This table gives calculated values of the Fermi velocity and Poisson's ratio for 9 crystals with the rock-salt structure. The calculations used PBE and were carried out in VASP 6.6.1.

\begin{tabular}{lrr}
\hline
crystal & mean Fermi velocity (×10⁵ m/s) & Poisson's ratio \\
\hline
LaS & 6.774 & 0.285 \\
GaP & 8.047 & 0.342 \\
GeC & 6.959 & 0.232 \\
YS & 8.567 & 0.296 \\
CrN & 2.148 & 0.284 \\
PdS & 8.631 & 0.382 \\
HfS & 8.527 & 0.356 \\
AlAs & 7.424 & 0.322 \\
ScS & 7.124 & 0.275 \\
\hline
\end{tabular}

- In general, the Fermi velocity tends to be higher where the Poisson's ratio is higher.
- One deviation concerns LaS and ScS. The Poisson's ratio is higher for LaS, at 0.285 against 0.275, but the Fermi velocity of LaS, 6.774 ×10⁵ m/s, is lower than that of ScS, 7.124 ×10⁵ m/s.
- The values of the Fermi velocity span the interval between 2.148 ×10⁵ m/s, found for CrN, and 8.631 ×10⁵ m/s, found for PdS.